**Density of states near the Fermi level, density and volume per atom for a set of crystals that contain yttrium**

The following 15 crystals that contain yttrium were calculated with SCAN, using VASP 6.6.1. For each crystal the table shows the density of states near the Fermi level, density and volume per atom.

| crystal | DOS within 0.2 eV of the Fermi level (states/eV per atom) | density (g/cm³) | volume per atom (Å³) |
|---|---|---|---|
| YGa3 (Cu3Au type) | 0.4 | 6.5 | 19.0 |
| YRh (CsCl type) | 0.5 | 8.1 | 19.8 |
| YCo2Ge2 (I4/mmm) | 0.5 | 7.6 | 15.3 |
| YAl2Si2 (P-3m1) | 0.3 | 3.3 | 19.9 |
| YB6 (Pm-3m) | 0.1 | 3.8 | 9.7 |
| YSe (rock salt) | 0.5 | 5.9 | 23.8 |
| YPt3 (Cu3Au type) | 0.7 | 16.8 | 16.7 |
| YAg (CsCl type) | 0.6 | 7.0 | 23.5 |
| YCu (CsCl type) | 0.5 | 6.2 | 20.5 |
| Y2MgAu2Sn (P3m1) | 0.7 | 8.6 | 23.0 |
| YPd3 (Cu3Au type) | 0.5 | 10.0 | 17.0 |
| YSc (WC type) | 1.9 | 3.8 | 28.9 |
| YIr2Si2 (I4/mmm) | 0.3 | 11.0 | 16.0 |
| YSe (wurtzite) | 1.7 | 4.4 | 31.8 |
| YRh2Si2 (I4/mmm) | 0.4 | 7.3 | 16.0 |

Of all the crystals listed, YSe (wurtzite) has the largest volume per atom, at 31.8 Å³. The smallest value belongs to YB6, at 9.7 Å³. The volume per atom and the density of states near the Fermi level tend to go together in this table: a larger volume per atom usually comes with a higher density of states near the Fermi level. Compare YAl2Si2 with YCo2Ge2. Although YAl2Si2 has the larger volume per atom (19.9 Å³ versus 15.3 Å³), its density of states near the Fermi level of 0.3 states/eV per atom is lower than the 0.5 states/eV per atom of YCo2Ge2. Likewise, YSe (rock salt) has a larger volume per atom than YPt3 (23.8 Å³ and 16.7 Å³), but its density of states near the Fermi level is lower than that of YPt3: 0.5 states/eV per atom for YSe (rock salt) compared with 0.7 states/eV per atom for YPt3.